### Calculated volume per atom, net spin moment per atom and formation energy of crystals that contain cobalt

The table lists the volume per atom, net spin moment per atom and formation energy of 14 crystals that contain cobalt, calculated with PBE+U in VASP.

| crystal | structure | volume per atom (Å³) | net moment per atom (μB) | formation energy (eV/atom) |
|---|---|---|---|---|
| Gd3Al2Co6 | Im-3m | 16.3 | 1.561 | -0.29 |
| LiMn3Co2O8 | Cm | 10.6 | 0.714 | -1.83 |
| V2CoCu3O6 | C2 | 11.7 | 0.500 | -1.63 |
| GdFeCo3B | P6/mmm | 12.7 | 0.409 | -0.29 |
| Co7SnO12 | R-3 | 9.2 | 0.257 | -1.25 |
| Mn8CoNiO10 | P1 | 13.7 | 0.250 | -1.78 |
| NaCoNiF6 | P4_2nm | 12.2 | 0.222 | -2.44 |
| Li5Zr2Co3O10 | P1 | 10.0 | 0.200 | -2.42 |
| Co5BiO8 | R-3m | 11.6 | 0.143 | -1.33 |
| Ca3Gd2Co17Ge8 | Amm2 | 15.2 | 0.127 | -0.24 |
| Ba2Co3O5 | Immm | 14.3 | 0.000 | -1.91 |
| RbCo2Ag7O6 | C2/m | 16.2 | 0.000 | -0.58 |
| Ga2InCo3O9 | Cmcm | 10.9 | 0.000 | -1.63 |
| Sr3VCoO7 | Aea2 | 13.1 | 0.000 | -2.64 |

No clear relation between formation energy and net spin moment per atom emerges from the table. The mean net spin moment per atom is 0.699 μB for the 3 crystals that contain gadolinium and 0.208 μB for all others.